## Films that contain magnesium: ionisation energy and band gap

None of the values below were measured. The ionisation energy and band gap of these 11 films that contain magnesium were calculated with r2SCAN+D3(BJ) in the unnamed code.

```
crystal         crystal structure    film  ionisation energy (eV)  band gap (eV)
MgMoN2(11-20)            P6_3/mmc   7.2 Å                     3.7           0.23
Mg3N2(11-20)                 R-3c   8.1 Å                     2.9           0.75
MgZn2N2(11-20)              P-3m1   6.6 Å                     4.6           1.02
Mg2SnS3(10-10)              P-3m1  16.4 Å                     3.9           1.05
MgGeN2(11-20)                P3m1   4.9 Å                     5.4           1.22
MgZnO2(010)                  C2/m   7.5 Å                     4.9           1.37
MgZnHgTe3(100)               Imm2  11.2 Å                     5.4           1.57
MgHgTe2(110)                I-42d  13.7 Å                     5.6           1.70
MgZn2Te3(100)                Imm2  10.9 Å                     5.6           2.39
Mg2V2O7(110)                 C2/m  15.1 Å                     7.8           3.05
MgTiO3(11-20)                 R3c   7.6 Å                     7.3           3.47
```

As a rule, ionisation energy and band gap rise together in this table. The tendency has exceptions, among them MgMoN2(11-20) and Mg3N2(11-20). Although the ionisation energy of MgMoN2(11-20) is higher, at 3.7 eV against 2.9 eV, its band gap is smaller: 0.23 eV against 0.75 eV. Among the 3 crystals that contain oxygen, the mean ionisation energy is 6.7 eV. For all the others it is 4.6 eV.